Table of mean nearest-neighbour distance, formation energy, minimum direct gap and basal-plane lattice thermal conductivity at 300 K for crystals that contain phosphorus

The table lists the mean nearest-neighbour distance, formation energy, minimum direct gap and basal-plane lattice thermal conductivity at 300 K of 18 crystals that contain phosphorus, calculated with r2SCAN in VASP.

```
crystal            mean nearest-neighbour distance (Å)  formation energy (eV/atom)  minimum direct gap (eV)  basal-plane lattice thermal conductivity at 300 K (W/(m K))
AlP (wurtzite)                                   2.367                      -0.743                      2.9                                                       100.79
BP (R-3m)                                        1.867                      -0.387                      2.8                                                       388.77
NaBeP (P6_3/mmc)                                 2.428                      -0.593                      2.3                                                        22.26
AlP (P4_2/mnm)                                   2.352                      -0.676                      2.2                                                        45.71
Al3InP4 (I-42m)                                  2.389                      -0.650                      2.0                                                        31.46
CsMg4P3 (P4/mmm)                                 2.714                      -0.813                      1.9                                                         4.69
Al3Ga2As3P2 (R3m)                                2.400                      -0.588                      1.7                                                        45.97
AlGaAsP (R3m)                                    2.389                      -0.570                      1.7                                                        51.15
Rb2Mg2SbP (P4mm)                                 3.035                      -0.725                      1.6                                                         3.05
Ga2AsP (P-4m2)                                   2.393                      -0.482                      1.6                                                        46.30
CsBe4P3 (P4/mmm)                                 2.364                      -0.458                      1.2                                                        12.94
NaZnP (P4/nmm)                                   2.639                      -0.529                      1.2                                                         3.46
CsZnP (P-6m2)                                    2.828                      -0.532                      1.2                                                         5.40
Ga2InAsP2 (I-4m2)                                2.424                      -0.431                      1.2                                                        38.53
Al3B2As3P2 (R3m)                                 2.197                      -0.264                      0.8                                                        27.00
CsCd4P3 (P4/mmm)                                 2.800                      -0.282                      0.8                                                         1.57
CsCdP (P4/nmm)                                   3.016                      -0.457                      0.7                                                         2.75
In3SbP2 (I-4m2)                                  2.621                      -0.282                      0.3                                                        17.95
```

The basal-plane lattice thermal conductivity at 300 K ranges from 1.57 W/(m K) for CsCd4P3 to 388.77 W/(m K) for BP. Crystals with a higher basal-plane lattice thermal conductivity at 300 K tend to have a smaller mean nearest-neighbour distance, though not without exception. The trend does not hold for Al3Ga2As3P2 and CsBe4P3. Although Al3Ga2As3P2 has the higher basal-plane lattice thermal conductivity at 300 K, 45.97 W/(m K) compared with 12.94 W/(m K), its mean nearest-neighbour distance of 2.400 Å is larger than that of CsBe4P3, 2.364 Å.

Some of these crystals exist only on paper, and calculations like these do not show which of them can be made.